Listed here are 6 point defects in crystals that contain gallium together with their maximum shift of a host atom, outward shift of the neighbours and gap between filled and empty levels. The values were computed with PBEsol in VASP.

| crystal | crystal structure | defect | max. shift of a host atom (Å) | mean outward shift of neighbours (Å) | gap between filled and empty levels (eV) |
|---|---|---|---|---|---|
| GaInO3 | Cm | In-on-Ga antisite (6-fold site), cell of 30 atoms | 0.197 | 0.1 | 1.460 |
| GaAlSb2 | P-4m2 | Al-on-Ga antisite, cell of 32 atoms | 0.016 | 0.0 | 0.677 |
| GaIn3Cd2O8 | R-3m | Ga-on-In antisite, cell of 28 atoms | 0.138 | -0.1 | 0.939 |
| Al6GaSb7 | I-4m2 | Sb vacancy (site 1 of 4), cell of 27 atoms | 1.209 | -0.3 | 0.000 |
| Al5GaSb6 | Pm | Al vacancy (site 4 of 5), cell of 23 atoms | 0.350 | -0.3 | 0.000 |
| GaInSbAs | R3m | In vacancy, cell of 27 atoms | 0.364 | -0.4 | 0.000 |

The 3 crystals that contain indium have a mean gap between filled and empty levels of 0.800 eV. The others have a mean of 0.226 eV. As a tendency, the crystals whose outward shift of the neighbours is larger also show a larger gap between filled and empty levels. The Al-on-Ga antisite in GaAlSb2 and the Ga-on-In antisite in GaIn3Cd2O8 do not follow the tendency. The outward shift of the neighbours is 0.0 Å for the Al-on-Ga antisite in GaAlSb2 and -0.1 Å for the Ga-on-In antisite in GaIn3Cd2O8, so larger for the Al-on-Ga antisite in GaAlSb2, while the gap between filled and empty levels of the Al-on-Ga antisite in GaAlSb2 (0.677 eV) is smaller than that of the Ga-on-In antisite in GaIn3Cd2O8 (0.939 eV).